For 8 crystals of space group P3m1, we calculated the Drude plasma energy, basal-plane product of resistivity and mean free path, maximum zone-centre phonon frequency without LO shift and Poisson's ratio with r2SCAN as implemented in the unnamed plane-wave code.

| crystal | Drude plasma energy (eV) | basal-plane product of resistivity and mean free path (×10⁻¹⁶ Ω m²) | max. phonon at Γ, no LO shift (cm⁻¹) | Poisson's ratio |
|---|---|---|---|---|
| Hf2NbC2N | 4.5 | 13.32 | 634.91 | 0.21 |
| Hf2TaC2N | 5.1 | 11.65 | 622.14 | 0.22 |
| TaVMoP3 | 3.3 | 16.02 | 421.86 | 0.23 |
| TaVC | 3.0 | 24.33 | 652.28 | 0.28 |
| CuAgRhIr | 5.9 | 6.91 | 236.17 | 0.33 |
| TaWGe | 4.5 | 17.00 | 255.71 | 0.34 |
| AgRh2Ru | 5.8 | 5.48 | 252.71 | 0.34 |
| AlCuAg2 | 7.1 | 9.69 | 299.57 | 0.36 |

TaVC shows the highest maximum zone-centre phonon frequency without LO shift, 652.28 cm⁻¹. At the other end, CuAgRhIr has the lowest maximum zone-centre phonon frequency without LO shift, 236.17 cm⁻¹. Crystals with a higher maximum zone-centre phonon frequency without LO shift tend to have a lower Drude plasma energy. The tendency does not hold for AlCuAg2 and AgRh2Ru. Although AlCuAg2 has a higher maximum zone-centre phonon frequency without LO shift, 299.57 cm⁻¹ compared with 252.71 cm⁻¹, its Drude plasma energy of 7.1 eV is higher than the 5.8 eV of AgRh2Ru. Separating the 3 crystals that contain carbon from the rest gives mean maximum zone-centre phonon frequency without LO shift values of 636.44 cm⁻¹ and 293.20 cm⁻¹, respectively.